Below are 10 crystals of two elements. For each, the Young's modulus, longitudinal speed of sound, elastic constant C11 and elastic constant C12 are given. The values come from MS2 calculations in GPAW.

| crystal | structure | Young's modulus (GPa) | longitudinal speed of sound (km/s) | C11 (GPa) | C12 (GPa) |
|---|---|---|---|---|---|
| CdTe | wurtzite | 37 | 3.183 | 60.0 | 33.49 |
| CdSe | wurtzite | 40 | 3.561 | 71.8 | 44.20 |
| Mg2Sn | antifluorite | 66 | 4.716 | 74.1 | 29.93 |
| InAs | zinc blende | 71 | 4.109 | 81.6 | 45.69 |
| GaSb | zinc blende | 83 | 4.212 | 85.8 | 39.29 |
| AlSb | zinc blende | 82 | 4.891 | 87.8 | 42.47 |
| GaAs | zinc blende | 111 | 5.058 | 115.6 | 53.53 |
| Mg2Ge | antifluorite | 108 | 6.115 | 117.0 | 24.10 |
| PbTe | rock salt | 68 | 3.102 | 125.2 | 2.89 |
| NbMo | CsCl type | 230 | 5.995 | 395.3 | 141.92 |

- The longitudinal speed of sound is highest for Mg2Ge, 6.115 km/s, and lowest for PbTe, 3.102 km/s.
- There is a positive tendency. Where the Young's modulus is higher, the longitudinal speed of sound is mostly higher too.
- An exception: InAs has a higher Young's modulus than Mg2Sn (71 GPa against 66 GPa). Its longitudinal speed of sound is lower all the same (4.109 km/s against 4.716 km/s).
- Likewise, the Young's modulus of PbTe, 68 GPa, is higher than that of CdSe, 40 GPa. The longitudinal speed of sound of PbTe is lower, however: 3.102 km/s compared with 3.561 km/s.